Computed minimum optical phonon frequency and elastic constant C12 of crystals of space group P4/mmm

I computed minimum optical phonon frequency and elastic constant C12 for 12 crystals of space group P4/mmm with MACE-MPA-0, using MACE. The results are in the table.

| crystal | min. optical phonon at Γ (cm⁻¹) | C12 (GPa) |
|---|---|---|
| TaNbV2C4 | 110 | 262 |
| Fe2NiRu | 136 | 202 |
| Zr2BC | 166 | 149 |
| Fe6CoPd5 | 81 | 135 |
| SrTi2GeO6 | -219 | 108 |
| Ca2TaAlO6 | 14 | 98 |
| Ni2Si5 | 38 | 96 |
| Ba2ZrTiO6 | -326 | 93 |
| Ba2ZnHgO4 | 45 | 48 |
| Sc2PBr3 | 34 | 25 |
| Mg4As2Te | -30 | 22 |
| Mn6Zn2SeC | -159 | 15 |

TaNbV2C4 has the highest elastic constant C12 in the table, 262 GPa. Mn6Zn2SeC has the lowest, 15 GPa. Crystals with a higher minimum optical phonon frequency mostly have a higher elastic constant C12 too. Compare Ba2ZnHgO4 and SrTi2GeO6. The minimum optical phonon frequency of Ba2ZnHgO4 is higher (45 cm⁻¹ against -219 cm⁻¹), but its elastic constant C12, 48 GPa, is lower than that of SrTi2GeO6, 108 GPa. Reading the table: a minus sign marks an imaginary frequency. I treat that as a sign that this form of the structure is unstable.